**Gold-doped crystals: change in volume per atom, maximum gap near the Fermi level and distance to the site's neighbours**

This entry records change in volume per atom, maximum gap near the Fermi level and distance to the site's neighbours for 7 gold-doped crystals. None of the values are measured: each comes from an HSE06 calculation in the unnamed code.

```
crystal      crystal structure                      defect  change in volume (%)  max. gap near the Fermi level (eV)  mean distance to neighbours (Å)
BeO                   P4_2/mnm  Au-doped, cell of 64 atoms                  3.61                                 3.8                             2.08
SiO2                    rutile  Au-doped, cell of 48 atoms                  3.57                                 3.4                             1.98
Si3N4                   P6_3/m  Au-doped, cell of 42 atoms                  1.73                                 3.1                             2.03
Cs3K2AgSb2                R-3m  Au-doped, cell of 32 atoms                 -0.36                                 1.6                             2.68
Pb7Se2S5                   P-1  Au-doped, cell of 28 atoms                 -1.14                                 0.9                             2.98
Sn2Pb4Te5Se               P3m1  Au-doped, cell of 36 atoms                 -0.87                                 0.6                             3.12
Hf3N4                    I-43d  Au-doped, cell of 28 atoms                  1.62                                 0.4                             2.41
```

- There is a general tendency in the table for a larger distance to the site's neighbours to go with a smaller change in volume per atom, although it does not hold for every pair.
- It does not hold for Au-doped BeO against Au-doped SiO2: distance to the site's neighbours 2.08 Å against 1.98 Å, but change in volume per atom 3.61 % against 3.57 %, so the change in volume per atom of Au-doped BeO is larger.
- For distance to the site's neighbours, the extremes are Au-doped Sn2Pb4Te5Se at 3.12 Å and Au-doped SiO2 at 1.98 Å, the former being the largest and the latter the smallest in the set.